Sulfur vacancies, calculated maximum shift of a host atom and maximum gap near the Fermi level

Calculated values (PBEsol, VASP) of the maximum shift of a host atom and maximum gap near the Fermi level for 10 sulfur vacancies follow.

| crystal | crystal structure | defect | max. shift of a host atom (Å) | max. gap near the Fermi level (eV) |
|---|---|---|---|---|
| Al2CdS4 | spinel | S vacancy, cell of 27 atoms | 1.2 | 1.385 |
| Cd4Te2SeS | Pmm2 | S vacancy, cell of 31 atoms | 0.8 | 1.082 |
| Cd5Te2SeS2 | R3m | S vacancy (site 1 of 2), cell of 29 atoms | 0.8 | 0.281 |
| CdZnS2 | R3m | S vacancy (next to 4 Zn), cell of 31 atoms | 0.7 | 1.268 |
| MgZn2S3 | P3m1 | S vacancy (next to 4 Zn), cell of 23 atoms | 0.6 | 1.533 |
| MgSc4ZnS8 | F-43m | S vacancy (next to 1 Mg and 3 Sc), cell of 27 atoms | 0.6 | 0.874 |
| Zn5CdS6 | P3m1 | S vacancy (site 1 of 6), cell of 35 atoms | 0.6 | 1.647 |
| ZnCd3Se2S2 | R3m | S vacancy (next to 3 Cd and 1 Zn), cell of 31 atoms | 0.4 | 1.000 |
| Rb4GeS4 | P-43m | S vacancy, cell of 35 atoms | 0.3 | 1.440 |
| In2SeS | – | S vacancy, sheet, cell of 35 atoms | 0.3 | 0.931 |

Of all entries, the S vacancy in Zn5CdS6 has the largest maximum gap near the Fermi level, at 1.647 eV, and the S vacancy in Cd5Te2SeS2 the smallest, at 0.281 eV. Maximum gap near the Fermi level does not follow maximum shift of a host atom in any clear way across these crystals.